## Crystals of space group C2/m that contain carbon: formation energy and volume per atom

This memo covers 14 crystals of space group C2/m that contain carbon. For each, formation energy and volume per atom were calculated with r2SCAN, using the unnamed plane-wave code.

```
crystal    formation energy (eV/atom)  volume per atom (Å³)
Co8BC3                          0.175                   9.1
YCN                            -0.758                  14.2
ScCN                           -0.724                  11.7
Ti5SnC6                        -0.521                  10.7
Nb4V2C3                        -0.552                  13.1
Zn2CdC3N6                      -0.089                  11.4
LaCN                           -0.656                  17.2
SiC                             0.216                  10.8
MgZn2C3N6                      -0.342                  10.7
Ti6C5                          -1.044                  11.1
TaNbVC3                        -0.644                  10.5
Ge3SnC4                         0.585                  13.4
Ti6C5N                         -1.225                  10.0
LuCN                           -0.740                  13.1
```

There is no clear trend between the formation energy and the volume per atom here. The formation energy of Ge3SnC4 is the highest in the set (0.585 eV/atom). The formation energy of Ti6C5N is the lowest (-1.225 eV/atom).